## Results for films with (110) faces: band gap and ionisation energy

The table lists 8 films with (110) faces with their band gap and ionisation energy. We calculated these values with optB88-vdW, using SIESTA. The crystal structures were relaxed beforehand with PBEsol.

| crystal | crystal structure | film | band gap (eV) | ionisation energy (eV) |
|---|---|---|---|---|
| SiO2(110) | – | 9 Å, O at the surface | 3.6 | 7.96 |
| Ta2O5(110) | Cmmm | 7.4 Å | 2.7 | 6.61 |
| TaGaO4(110) | I4_1/amd | 4.5 Å | 2.5 | 8.16 |
| MgCdTe2(110) | I-42d | 6.9 Å | 2.1 | 5.60 |
| Ca2Ti2MnO8(110) | C2/m | 15.6 Å | 1.7 | 5.46 |
| InN(110) | zinc blende | 3.5 Å | 1.3 | 5.57 |
| Sc3Al2N5(110) | I4/mmm | 6.5 Å | 1.1 | 3.67 |
| ZnSnSb2(110) | I-42d | 4.4 Å | 0.5 | 4.83 |

A larger band gap usually goes with a higher ionisation energy in this set. SiO2(110) and TaGaO4(110) form an exception. SiO2(110) leads in band gap, with 3.6 eV against 2.5 eV. Its ionisation energy is lower nonetheless, with 7.96 eV against 8.16 eV. The mean band gap is 2.6 eV over the 4 crystals that contain oxygen. It is 1.2 eV over the remaining crystals. At 3.6 eV, SiO2(110) shows the largest band gap of the set. ZnSnSb2(110) shows the smallest, with 0.5 eV.